In this exercise we work with 16 point defects in crystals that contain silicon, whose density of states near the Fermi level, defect formation energy and maximum shift of a host atom were computed at the r2SCAN level in VASP.

| crystal | crystal structure | defect | DOS within 0.4 eV of the Fermi level (states/eV per atom) | defect formation energy (eV) | max. shift of a host atom (Å) |
|---|---|---|---|---|---|
| MgSi2B2 | Pnnm | Mg vacancy, cell of 29 atoms | 0.256 | 2.29 | 0.13 |
| Si3Sn | P-6m2 | Sn vacancy, cell of 31 atoms | 0.141 | 2.28 | 2.87 |
| Ti2SiGe | Pmmm | Ge-on-Si antisite, cell of 32 atoms | 0.560 | 0.00 | 0.08 |
| Li2Ga2SiGe | P-4m2 | Si vacancy, cell of 23 atoms | 0.124 | 1.70 | 2.12 |
| PdRuSi4 | R-3m | Pd vacancy, cell of 23 atoms | 0.336 | 1.98 | 0.55 |
| Si4Ge2SnC3 | P3m1 | Si-on-C antisite (next to 3 Si and 1 Sn), cell of 30 atoms | 0.135 | -1.00 | 0.29 |
| LaIrSi3 | I4mm | Ir vacancy, cell of 24 atoms | 0.321 | 4.03 | 0.25 |
| NbSi2C3 | P3m1 | Nb interstitial, cell of 25 atoms | 0.236 | 4.80 | 0.96 |
| Mo3Si | Pm-3n | H interstitial, cell of 33 atoms | 0.454 | 1.19 | 0.12 |
| Co3NiSi8 | Pm-3m | Co vacancy, cell of 23 atoms | 0.248 | 2.84 | 0.02 |
| IrSi2 | fluorite | Ir interstitial, cell of 49 atoms | 0.291 | 1.94 | 0.11 |
| Si3C | P3m1 | C-on-Si antisite (site 3 of 9), cell of 36 atoms | 0.172 | -0.63 | 0.42 |
| Li2Si | R-3m | Si vacancy, cell of 23 atoms | 0.251 | 1.24 | 0.59 |
| Si7C | Amm2 | Si vacancy (site 5 of 5), cell of 31 atoms | 0.161 | 2.12 | 0.48 |
| HfTiTa2Si8 | Pm | Ta vacancy (site 1 of 2), cell of 23 atoms | 0.235 | 1.23 | 0.13 |
| HfPtSi2 | Pmc2_1 | Si-on-Pt antisite, cell of 32 atoms | 0.447 | 2.30 | 0.15 |

At the top of the range stands the Nb interstitial in NbSi2C3, with a defect formation energy of 4.80 eV. At the bottom stands the Si-on-C antisite in Si4Ge2SnC3, with -1.00 eV. For this set, knowing defect formation energy tells us little about density of states near the Fermi level. The 3 crystals that contain germanium have a mean defect formation energy of 0.23 eV. The others average 2.12 eV.